**Results for magnesium vacancies in crystals that contain oxygen: defect formation energy, outward shift of the neighbours and maximum shift of a host atom**

Below are the defect formation energy, outward shift of the neighbours and maximum shift of a host atom of 12 magnesium vacancies in crystals that contain oxygen. All values come from calculations with SevenNet-l3i5 in SevenNet 0.13.0.

```
crystal     crystal structure                                      defect  defect formation energy (eV)  mean outward shift of neighbours (Å)  max. shift of a host atom (Å)
MgCdSn2O6                  R3                Mg vacancy, cell of 39 atoms                         7.753                                 0.118                          0.157
Mg2BiO4                spinel                Mg vacancy, cell of 27 atoms                         6.660                                 0.201                          0.297
Mg4ZnO5                  I4/m                Mg vacancy, cell of 39 atoms                         6.925                                 0.144                          0.195
BaSrMgTeO6              F-43m                Mg vacancy, cell of 39 atoms                         7.677                                 0.050                          0.156
MgCd2O3                 P-3m1                Mg vacancy, cell of 23 atoms                         6.960                                 0.175                          0.176
Mg5ZnO6                  Cmmm  Mg vacancy (site 3 of 3), cell of 23 atoms                         7.376                                 0.115                          0.145
MgZnCdO3                P-3m1                Mg vacancy, cell of 47 atoms                         6.753                                 0.141                          0.160
MgAlInO4                 Imma                Mg vacancy, cell of 27 atoms                         7.972                                 0.145                          0.224
Mg3ZnO4                 Pm-3m                Mg vacancy, cell of 31 atoms                         7.017                                 0.109                          0.112
MgAlGaO4                 Imma                Mg vacancy, cell of 27 atoms                         8.370                                 0.101                          0.128
MgGeO3                    R-3                Mg vacancy, cell of 39 atoms                         7.933                                 0.081                          0.170
MgZn3O4                  Amm2                Mg vacancy, cell of 31 atoms                         7.707                                 0.222                          0.239
```

The outward shift of the neighbours ranges from 0.050 Å for the Mg vacancy in BaSrMgTeO6 to 0.222 Å for the Mg vacancy in MgZn3O4. Crystals with a larger outward shift of the neighbours tend to have a larger maximum shift of a host atom as well, though not without exception.

Compare the Mg vacancy in Mg5ZnO6 with the Mg vacancy in MgGeO3: the outward shift of the neighbours is larger for the Mg vacancy in Mg5ZnO6 (0.115 Å) than for the Mg vacancy in MgGeO3 (0.081 Å), while the maximum shift of a host atom of the Mg vacancy in Mg5ZnO6 (0.145 Å) is smaller than that of the Mg vacancy in MgGeO3 (0.170 Å). This is an exception to the tendency. The comparison of the Mg vacancy in Mg3ZnO4 with the Mg vacancy in BaSrMgTeO6 shows the same kind of departure. Although the Mg vacancy in Mg3ZnO4 has a larger outward shift of the neighbours than the Mg vacancy in BaSrMgTeO6 (0.109 Å versus 0.050 Å), its maximum shift of a host atom is smaller, 0.112 Å as opposed to 0.156 Å.